The Fermi velocity, volume per atom and density of states near the Fermi level of 17 elemental crystals were computed in VASP at the r2SCAN+rVV10 level and are listed here.

```
crystal	mean Fermi velocity (×10⁵ m/s)	volume per atom (Å³)	DOS within 0.2 eV of the Fermi level (states/eV per atom)
Ni (bcc)	3.87	10.5	1.1
Ni (I4/mmm)	4.14	10.5	1.0
Co (fcc)	5.38	10.7	0.6
Cr (fcc)	3.35	11.5	1.7
Ru (fcc)	7.11	13.5	1.0
Ru (bcc)	3.99	13.8	1.8
Os (hcp)	8.17	14.0	0.6
Si (I4_1/amd)	13.33	15.2	0.3
W (fcc)	4.84	16.0	1.2
Al (bcc)	16.53	16.1	0.4
S (Pm-3m)	15.41	16.8	0.4
Au (bcc)	14.70	17.5	0.3
Mg (I4/mmm)	10.62	22.3	0.4
Mg (hcp)	10.12	22.3	0.3
In (I4/mmm)	15.93	25.8	0.4
Bi (fcc)	13.06	30.9	0.7
Bi (Pm-3m)	17.84	34.0	0.5
```

Where the Fermi velocity is higher, the volume per atom is usually larger too. The tendency fails for Al and Bi (fcc). Although Al has the higher Fermi velocity, 16.53 ×10⁵ m/s against 13.06 ×10⁵ m/s, its volume per atom of 16.1 Å³ is smaller than the 30.9 Å³ of Bi (fcc).